## Crystals that contain nitrogen: density and static permittivity

The table holds calculated density and static permittivity. It covers 16 crystals that contain nitrogen. The method is r2SCAN+D3(BJ), and the program is the unnamed code. Unlike the other columns, the mean atomic mass needs no calculation. It is fixed by the formula.

```
crystal,density (g/cm³),static relative permittivity,mean atomic mass (u)
AlGa2N3 (Cm),5.27,9.14,34.7
CuBC4N4 (P-43m),1.91,3.32,17.8
SiN (Pnnm),2.83,7.75,21.0
GaAlN2 (P3m1),4.79,8.84,31.2
CN (Pnnm),3.53,6.49,13.0
YScAlN3 (P3m1),4.98,37.25,33.8
HfGe5N8 (I-4),6.54,15.20,46.7
Sc2InN3 (P-3m1),5.86,39.33,41.1
GeN2 (Pa-3),6.59,14.44,33.5
Al2InN3 (Cmc2_1),4.96,9.61,35.1
Ge3N4 (I-43d),5.82,11.15,39.1
Ge3N4 (P6_3/m),5.31,9.31,39.1
SiCN2 (Pmn2_1),3.19,7.77,17.0
Ga2InN3 (Cmc2_1),6.56,10.93,49.4
Si3CN4 (Pm),3.00,8.45,19.0
InAlN2 (P3m1),5.51,9.96,42.5
```

The static permittivities mostly follow the densities. A crystal with a higher density usually has a higher static permittivity. Ga2InN3 and YScAlN3 run against this tendency. The density of Ga2InN3 is higher, at 6.56 g/cm³ against 4.98 g/cm³. Yet its static permittivity is lower, at 10.93 against 37.25. The static permittivity ranges from 3.32 for CuBC4N4 to 39.33 for Sc2InN3. YScAlN3 and Al2InN3 are close in density (4.98 g/cm³ and 4.96 g/cm³). They are far apart in static permittivity (37.25 and 9.61).